**The mean nearest-neighbour distance and band gap of crystals that contain selenium**

The 10 crystals that contain selenium in the table below are compared by their mean nearest-neighbour distance and band gap, which were computed with SIESTA 5.4.2 at the AM05 level. It should be said that the mean atomic mass does not come from the calculations but simply from the formula of each crystal.

<table>
<tr><th>crystal</th><th>mean atomic mass (u)</th><th>mean nearest-neighbour distance (Å)</th><th>band gap (eV)</th></tr>
<tr><td>Mg2SeS (P4/mmm)</td><td>39.91</td><td>2.68</td><td>2.193</td></tr>
<tr><td>Sc2Se3 (R-3c)</td><td>65.37</td><td>2.67</td><td>1.090</td></tr>
<tr><td>Pb2TeSe (P3m1)</td><td>155.24</td><td>3.03</td><td>1.034</td></tr>
<tr><td>Cd3SeS2 (Imm2)</td><td>80.05</td><td>2.54</td><td>1.004</td></tr>
<tr><td>Cd5Te2SeS2 (I-4m2)</td><td>96.03</td><td>2.65</td><td>0.568</td></tr>
<tr><td>Pb2SeS (R-3m)</td><td>131.36</td><td>3.01</td><td>0.405</td></tr>
<tr><td>GaInCu2Se4 (I-42m)</td><td>78.44</td><td>2.45</td><td>0.000</td></tr>
<tr><td>K6SeC (R-3m)</td><td>40.70</td><td>3.05</td><td>0.000</td></tr>
<tr><td>Sr2CrFeSe6 (Fm-3m)</td><td>75.69</td><td>2.63</td><td>0.000</td></tr>
<tr><td>K6SeC (P-6m2)</td><td>40.70</td><td>3.15</td><td>0.000</td></tr>
</table>

Knowing the mean atomic mass of a crystal in this table does not give a clear indication of its band gap. Mg2SeS and K6SeC (R-3m) have nearly the same mean atomic mass (39.91 u and 40.70 u), but their band gap differs clearly, being 2.193 eV for Mg2SeS and 0.000 eV for K6SeC (R-3m). Taking only the 4 crystals that contain sulfur, the mean band gap is 1.042 eV, while for the remaining crystals it is 0.354 eV.

In general, AM05 underestimates band gaps relative to measured values.